## Crystals that contain indium: bulk modulus and Poisson's ratio

For 18 crystals that contain indium, I computed the bulk modulus and Poisson's ratio with VASP 6.6.1 at the rev-vdW-DF2 level, and the results are collected in the following table.

| crystal | structure | bulk modulus (GPa) | Poisson's ratio |
|---|---|---|---|
| GaInS2 | Cm | 33.2 | 0.2330 |
| GaInS2 | C2/m | 30.1 | 0.2494 |
| AlInTe2 | P-6m2 | 22.7 | 0.2502 |
| AlGaIn2Te4 | P3m1 | 22.8 | 0.2507 |
| GaInTe2 | P-6m2 | 22.5 | 0.2512 |
| InN | rock salt | 166.8 | 0.2527 |
| AlInSe2 | Cm | 26.8 | 0.2562 |
| AlIn3Se4 | Cm | 26.1 | 0.2611 |
| In2SeS | R3m | 27.1 | 0.2613 |
| In2SeS | Cm | 30.9 | 0.2622 |
| InI | Cmcm | 16.2 | 0.2646 |
| InSe | R3m | 25.8 | 0.2663 |
| In2TeSe | R3m | 23.9 | 0.2743 |
| Mg2In2Te2S3 | P-3m1 | 32.1 | 0.2785 |
| InS | R-3m | 29.3 | 0.2812 |
| In2BrCl | Amm2 | 17.7 | 0.3043 |
| YIn | CsCl type | 60.7 | 0.3400 |
| InBAsN | Amm2 | 68.2 | 0.3659 |

The Poisson's ratio ranges from 0.2330 for GaInS2 (Cm) to 0.3659 for InBAsN. I find no clear connection between the Poisson's ratio and the bulk modulus of these crystals. The 4 crystals that contain gallium have a mean Poisson's ratio of 0.2461, and the others one of 0.2799.